Here is what I got for 17 point defects in crystals that contain tin. The table lists their change in volume per atom and distance to the site's neighbours, all calculated with PBE in CP2K.

```
crystal,crystal structure,defect,change in volume (%),mean distance to neighbours (Å)
RbSn2AsBr2,P-6m2,"Se-doped, cell of 24 atoms",-0.5,3.29
Ir5Sn7,I4mm,4.76% Sb,0.1,3.06
SnPbSeS,Pmm2,25% Ga,-4.1,2.96
CuAuSn2,P3m1,16.7% Li,-0.8,2.84
Si4GeSn3,P2,6.25% Bi,3.0,2.83
SnSeS,Imma,"Bi-doped, cell of 24 atoms",1.7,2.83
Ge3Sn,P3m1,11.1% Sb,0.4,2.70
Si4Ge7Sn,P3m1,"Sb-doped, cell of 36 atoms",2.6,2.70
Ge2Sn,P3m1,"Al-doped, cell of 24 atoms",0.2,2.66
SiGe6Sn5,P31m,"P-doped, cell of 36 atoms",-0.2,2.64
ZnSnAs2,R3m,7.14% Se,1.1,2.63
Si5Ge3Sn2,R3m,16.7% As,0.6,2.63
SiSn,Pmma,12.5% Ga,0.6,2.53
Si5Ge4Sn,Imm2,10% Ga,1.1,2.44
GeSn,wurtzite,"C-doped, cell of 48 atoms",-2.4,2.32
Ba2TaSnO6,P4/mmm,16.7% H,3.5,2.18
SiSnC2,I-42d,"Ga-doped, cell of 32 atoms",-1.4,2.11
```

I get the largest distance to the site's neighbours for Se-doped RbSn2AsBr2, 3.29 Å, and the smallest distance to the site's neighbours for Ga-doped SiSnC2, 2.11 Å. In this set, the distance to the site's neighbours and the change in volume per atom don't seem to be connected in any obvious way. The distance to the site's neighbours of CuAuSn2 with 16.7% Li (2.84 Å) is very close to that of Si4GeSn3 with 6.25% Bi (2.83 Å). Their change in volume per atom is not: I get -0.8 % and 3.0 %.